## Crystals that contain gallium compared by elastic constant C33, elastic constant C12 and elastic constant C44

We calculated the elastic constant C33, elastic constant C12 and elastic constant C44 of 11 crystals that contain gallium with SevenNet-l3i5, using SevenNet 0.13.0, and collect the values below.

| crystal | structure | C33 (GPa) | C12 (GPa) | C44 (GPa) |
|---|---|---|---|---|
| Mn2GaNiN | P4/mmm | 180 | 21.4 | 32.75 |
| AlGa2As3 | I-4m2 | 89 | 31.1 | 37.55 |
| Sc2GaInSe6 | R3 | 36 | 40.9 | 9.27 |
| AlGa2P3 | P3m1 | 150 | 51.1 | 35.39 |
| Sc2GaInSe6 | P-3m1 | 98 | 61.5 | 17.87 |
| GaAlAs2 | P4/mmm | 149 | 75.0 | 19.21 |
| Sc4GaN5 | I4/mmm | 345 | 92.8 | 136.77 |
| Ga2InBiO6 | P-3m1 | 228 | 120.4 | 83.15 |
| GaIn2BiO6 | R3 | 177 | 132.0 | 49.37 |
| Cr2Ga | I4/mmm | 328 | 140.3 | 61.00 |
| Al2GaB3N6 | P3m1 | 521 | 238.3 | 94.22 |

In most pairs of crystals, the one with the higher elastic constant C44 also has the higher elastic constant C33. Compare AlGa2As3 and Mn2GaNiN: the elastic constant C44 is 37.55 GPa for AlGa2As3 and 32.75 GPa for Mn2GaNiN, while the elastic constant C33 is 89 GPa and 180 GPa. Against the tendency, the elastic constant C33 of AlGa2As3 is lower. The 3 crystals that contain nitrogen have a mean elastic constant C44 of 87.91 GPa, the others one of 39.10 GPa.